Table of maximum gap near the Fermi level, defect formation energy and maximum shift of a host atom for point defects in crystals that contain selenium

The table lists the maximum gap near the Fermi level, defect formation energy and maximum shift of a host atom of 17 point defects in crystals that contain selenium. All values were calculated with PBE+D3(BJ) in VASP.

| crystal | crystal structure | defect | max. gap near the Fermi level (eV) | defect formation energy (eV) | max. shift of a host atom (Å) |
|---|---|---|---|---|---|
| Sb2Te2Se | R-3m | Sb vacancy, +2% biaxial strain in the (0001) plane, cell of 34 atoms | 0.204 | 2.0 | 0.105 |
| Sb2TeSe2 | R3m | Sb-on-Se antisite (3-fold site), cell of 35 atoms | 0.223 | 1.0 | 0.080 |
| ZrSnSe4 | P-3m1 | Se vacancy (site 1 of 4), cell of 35 atoms | 0.225 | 1.3 | 0.567 |
| Sn4SeS7 | Pm | Sn-on-S antisite (site 5 of 7), cell of 24 atoms | 0.226 | 1.5 | 0.602 |
| Se | P3_121 | Cu interstitial, cell of 28 atoms | 0.274 | 1.4 | 0.450 |
| Sn2SeS3 | C2/m | S interstitial, cell of 25 atoms | 0.329 | 1.3 | 1.463 |
| WSe2 | P6_3/mmc | Se-on-W antisite, +1% biaxial strain in the (0001) plane, cell of 24 atoms | 0.340 | 2.9 | 0.154 |
| W4SeS7 | P3m1 | S vacancy (site 5 of 7), cell of 47 atoms | 0.449 | 3.5 | 0.050 |
| Ga3InSe4 | P3m1 | Ga vacancy (site 1 of 3), −1% biaxial strain in the (0001) plane, cell of 31 atoms | 0.504 | 2.5 | 0.823 |
| WMo2Se3S3 | Cm | Cu interstitial, cell of 28 atoms | 0.598 | 1.7 | 0.107 |
| Sn2Se3S | P3m1 | Se-on-Sn antisite (next to 6 Se), cell of 24 atoms | 0.598 | 1.5 | 0.038 |
| ZnSnTeSe | R3m | Zn vacancy, cell of 27 atoms | 0.656 | 0.7 | 1.353 |
| GaInSeS | P-3m1 | In-on-Ga antisite, cell of 32 atoms | 0.671 | 0.1 | 0.190 |
| Al4Se3S | P3m1 | Cu interstitial, cell of 33 atoms | 0.726 | 1.0 | 0.166 |
| W2Se3S | P3m1 | S-on-Se antisite (site 3 of 3), cell of 24 atoms | 0.846 | −0.6 | 0.023 |
| Sb2SeSI2 | Pmn2_1 | S interstitial, cell of 25 atoms | 1.010 | 1.1 | 1.334 |
| AlPSe2S2 | P-4 | P interstitial, cell of 25 atoms | 1.069 | 1.2 | 0.935 |

Knowing the defect formation energy of a crystal here says little about its maximum shift of a host atom. The maximum shift of a host atom ranges from 0.023 Å for the S-on-Se antisite in W2Se3S to 1.463 Å for the S interstitial in Sn2SeS3.

The defect energies assume neutral defects. Atoms are exchanged with the pure elements.